Point defects in crystals that contain molybdenum: maximum shift of a host atom and outward shift of the neighbours

This table covers 10 point defects in crystals that contain molybdenum. For each one it gives the maximum shift of a host atom and outward shift of the neighbours. We calculated these with PET-OMat-S+D3(BJ), using UPET 0.3.1.

| crystal | crystal structure | defect | max. shift of a host atom (Å) | mean outward shift of neighbours (Å) |
|---|---|---|---|---|
| WMoTe2S2 | Pmn2_1 | S vacancy (site 2 of 2), cell of 23 atoms | 0.139 | 0.10 |
| W2Mo2Se7S | P3m1 | W-on-Mo antisite (site 2 of 2), cell of 36 atoms | 0.006 | 0.00 |
| WMoSe4 | P-3m1 | W-on-Mo antisite, cell of 36 atoms | 0.005 | 0.00 |
| WMoSe3S | P3m1 | W-on-Mo antisite, cell of 24 atoms | 0.007 | 0.00 |
| W2Mo2TeS7 | P3m1 | Mo-on-W antisite (next to 6 S), cell of 36 atoms | 0.005 | 0.00 |
| MoSe2 | P6_3/mmc | Se vacancy, cell of 23 atoms | 0.041 | −0.02 |
| W3MoS8 | P-6m2 | S vacancy (site 4 of 4), cell of 47 atoms | 0.043 | −0.03 |
| W2Mo2Se3S5 | P3m1 | Mo vacancy (site 2 of 2), cell of 35 atoms | 0.164 | −0.04 |
| WMoTe2Se2 | P3m1 | Mo vacancy, cell of 23 atoms | 0.158 | −0.04 |
| Mo2TeS3 | P3m1 | Mo vacancy (next to 3 S and 3 Te), cell of 23 atoms | 0.234 | −0.05 |

In the table, the outward shift of the neighbours ranges from −0.05 Å for the Mo vacancy in Mo2TeS3 to 0.10 Å for the S vacancy in WMoTe2S2. So the S vacancy in WMoTe2S2 has the largest outward shift of the neighbours and the Mo vacancy in Mo2TeS3 the smallest outward shift of the neighbours. There is a trend in the table. Crystals with a larger outward shift of the neighbours tend to have a smaller maximum shift of a host atom. The trend does not hold for the S vacancy in WMoTe2S2 and the W-on-Mo antisite in W2Mo2Se7S. The S vacancy in WMoTe2S2 has an outward shift of the neighbours of 0.10 Å and the W-on-Mo antisite in W2Mo2Se7S one of 0.00 Å. Still, the maximum shift of a host atom of the S vacancy in WMoTe2S2 is larger: 0.139 Å against 0.006 Å.